Here are 6 crystals of space group P-3m1 with their net spin moment per atom and density. Every value comes from a PBE calculation run in SIESTA 5.4.2.

```
crystal,net moment per atom (μB),density (g/cm³)
Cs2MgTiBr6,0.200,3.975
NaLiNi4O6,0.500,5.329
Fe3Co2Pd,2.107,8.664
Fe3Co2Pt,2.148,10.556
Fe3Co2Ni,2.129,8.195
MnTl2CoBr6,0.791,5.565
```

Here density and net spin moment per atom go hand in hand. Where the density is higher, the net spin moment per atom is usually larger too. Fe3Co2Pd and Fe3Co2Ni go against this trend. Fe3Co2Pd has the higher density (8.664 g/cm³ against 8.195 g/cm³), yet its net spin moment per atom is smaller, at 2.107 μB against 2.129 μB. The 3 crystals that contain iron have a mean net spin moment per atom of 2.128 μB, compared with 0.497 μB for the rest.